This table contains 10 barium-doped crystals that contain oxygen. Their substitution energy and gap between filled and empty levels were computed in Quantum ESPRESSO 7.5 with PBE.

```
crystal    crystal structure                      defect  substitution energy (eV)  gap between filled and empty levels (eV)
LaYAl2O6                 R32  Ba-doped, cell of 40 atoms                       4.2                                      0.00
LaYScAlO6                 R3  Ba-doped, cell of 40 atoms                       4.2                                      0.00
LaNbO4                I4_1/a  Ba-doped, cell of 24 atoms                       4.4                                      0.00
CsLiSO4                 P6_3  Ba-doped, cell of 28 atoms                       1.2                                      0.19
Sr2LaFeO6                R-3  Ba-doped, cell of 30 atoms                       0.1                                      0.71
ZrFe2PbO6                 R3  Ba-doped, cell of 40 atoms                      -3.6                                      0.95
SrTiO3      cubic perovskite  Ba-doped, cell of 40 atoms                       0.4                                      1.83
SrCaTi2O6              I-42m  Ba-doped, cell of 40 atoms                       0.6                                      2.14
CaTi2PbO6               P4mm  Ba-doped, cell of 40 atoms                      -3.9                                      2.16
SrBe3O4                P-62c  Ba-doped, cell of 48 atoms                       0.4                                      4.16
```

Among the crystals, 4 contain lanthanum. Their mean gap between filled and empty levels is 0.18 eV, against 1.91 eV for the remainder. A tendency is seen for the gap between filled and empty levels to fall as the substitution energy rises: a higher substitution energy mostly goes with a smaller gap between filled and empty levels. Against the trend, a higher substitution energy is found for Ba-doped SrCaTi2O6 than for Ba-doped Sr2LaFeO6 (0.6 eV and 0.1 eV), whereas the gap between filled and empty levels of Ba-doped SrCaTi2O6 is larger: 2.14 eV, compared with 0.71 eV. The energies listed are those of neutral defects, with the atoms added or removed taken from or given to the pure elements.